Screening of crystals of space group P3m1 that contain phosphorus by density and volume per atom

This table brings together the density and volume per atom of 11 crystals of space group P3m1 that contain phosphorus. The numbers come from calculations with PET-OMat-S in UPET. The mean atomic mass in the table is not a calculated result but follows directly from each formula.

| crystal | density (g/cm³) | volume per atom (Å³) | mean atomic mass (u) |
|---|---|---|---|
| B2PN | 3.140 | 8.8 | 17 |
| AlB2P3 | 2.707 | 14.5 | 24 |
| CuSi2P3 | 3.207 | 18.3 | 35 |
| Al4GaInP6 | 3.046 | 21.7 | 40 |
| Al2GaAsP2 | 3.317 | 21.7 | 43 |
| AlGa7P8 | 3.788 | 20.9 | 48 |
| Al2SbP | 3.398 | 25.3 | 52 |
| Ga2SbP | 4.783 | 25.4 | 73 |
| In6As3P2N | 5.232 | 26.2 | 82 |
| In2SbP | 5.057 | 31.4 | 96 |
| IrPbAsP | 8.485 | 24.7 | 126 |

The volume per atom spans from 8.8 Å³ for B2PN up to 31.4 Å³ for In2SbP. Sorting the table by mean atomic mass shows that the volume per atom mostly increases along with it, in the sense that a higher mean atomic mass tends to go with a larger volume per atom. An exception to this trend shows up with IrPbAsP and Ga2SbP. Although IrPbAsP has the higher mean atomic mass of the two (126 u against 73 u), its volume per atom is smaller, at 24.7 Å³ against 25.4 Å³. Of all the crystals, 3 contain antimony. Their mean volume per atom is 27.4 Å³, against 19.6 Å³ for the remaining ones.